# Calculated mean nearest-neighbour distance and shear modulus of crystals that contain bismuth

For 18 crystals that contain bismuth, the mean nearest-neighbour distance and shear modulus were calculated with PET-OMat-S, using UPET, and are collected in the following table.

| crystal | mean nearest-neighbour distance (Å) | shear modulus (GPa) |
|---|---|---|
| Cu3Ag3Bi2 (Pmm2) | 2.7389 | 21.7 |
| Bi3N5 (Imm2) | 2.2396 | 27.4 |
| Ba2VBiO6 (P4/mmm) | 2.1965 | 69.5 |
| GaIn3Bi2Sb2 (Cm) | 2.8228 | 16.4 |
| InAu6Bi5 (R32) | 2.9004 | 10.8 |
| BiVO4 (Cmmm) | 1.9725 | 56.4 |
| ScTi2BiO6 (R3) | 2.0521 | 51.2 |
| NbBiO4 (Cmmm) | 2.0688 | 60.6 |
| GaCu6Bi (Pmm2) | 2.5717 | 20.8 |
| CuPdSnBi (Pmm2) | 2.7099 | 22.5 |
| BiO2 (I4_1/amd) | 2.2458 | 21.1 |
| GaNiIrBi (Pmn2_1) | 2.5501 | 40.9 |
| Bi2SeO2 (I4/mmm) | 2.5363 | 24.8 |
| Al3In2Bi5 (R3m) | 2.8255 | 16.6 |
| InAu2BiSb2 (R3m) | 2.8977 | 4.3 |
| LaNiBi (half-Heusler) | 2.9161 | 37.3 |
| Na6BiP (P-6m2) | 2.9799 | 9.8 |
| Na6BiP (P-3m1) | 3.0055 | 9.8 |

Of all crystals listed, Ba2VBiO6 has the highest shear modulus, at 69.5 GPa, and InAu2BiSb2 the lowest, at 4.3 GPa. Where the shear modulus is higher, the mean nearest-neighbour distance is mostly smaller. This does not hold for LaNiBi and GaCu6Bi. The shear modulus of LaNiBi is higher (37.3 GPa against 20.8 GPa), but its mean nearest-neighbour distance is larger, at 2.9161 Å against 2.5717 Å. These results say nothing about whether each crystal can be made, and some of the crystals exist only on paper.